**Maximum atomic spin moment, maximum gap near the Fermi level and substitution energy of point defects in crystals that contain oxygen**

For 8 point defects in crystals that contain oxygen, the maximum atomic spin moment, maximum gap near the Fermi level and substitution energy given here were calculated with PBE, using Quantum ESPRESSO.

| crystal | crystal structure | defect | max. spin moment of an atom (μB) | max. gap near the Fermi level (eV) | substitution energy (eV) |
|---|---|---|---|---|---|
| TiFeO3 | R3c | Mg-doped, cell of 40 atoms | 3.3 | 0.9 | -3.62 |
| MgTi2MnO6 | R3 | Sc-doped, cell of 40 atoms | 3.7 | 1.1 | -0.22 |
| MgSiO3 | R32 | Al-doped, cell of 40 atoms | 0.1 | 4.9 | 1.07 |
| Li4TiO4 | Cmcm | V-doped, cell of 36 atoms | 0.7 | 3.3 | 2.33 |
| Al2CuAgO4 | P-6m2 | N-doped, cell of 32 atoms | 0.2 | 1.2 | 4.53 |
| Hf2SiSnO8 | I-4m2 | Ga-doped, cell of 48 atoms | 0.1 | 3.2 | 5.34 |
| Si3GeO8 | P1 | Ga-doped, cell of 24 atoms | 0.2 | 4.4 | 5.58 |
| BaTiO3 | R3m | Fe-doped, cell of 35 atoms | 2.9 | 0.8 | 6.46 |

For the 4 crystals in the table that contain titanium, the mean maximum atomic spin moment comes to 2.6 μB. The remaining crystals have a mean of 0.2 μB. As a rule, though with some exceptions, the crystals with the larger maximum atomic spin moments have the smaller maximum gaps near the Fermi level. Not every pair follows the pattern. For Sc-doped MgTi2MnO6 and Fe-doped BaTiO3, the maximum atomic spin moments are 3.7 μB and 2.9 μB, so Sc-doped MgTi2MnO6 has the larger maximum atomic spin moment, yet the maximum gaps near the Fermi level are 1.1 eV and 0.8 eV, and the maximum gap near the Fermi level of Sc-doped MgTi2MnO6 is the larger one. Ga-doped Si3GeO8 and Ga-doped Hf2SiSnO8 form a further exception. The maximum atomic spin moment of Ga-doped Si3GeO8 is larger (0.2 μB versus 0.1 μB), while its maximum gap near the Fermi level (4.4 eV) is larger than that of Ga-doped Hf2SiSnO8 (3.2 eV).

These are neutral defects, and the energies assume that atoms are exchanged with the pure elements.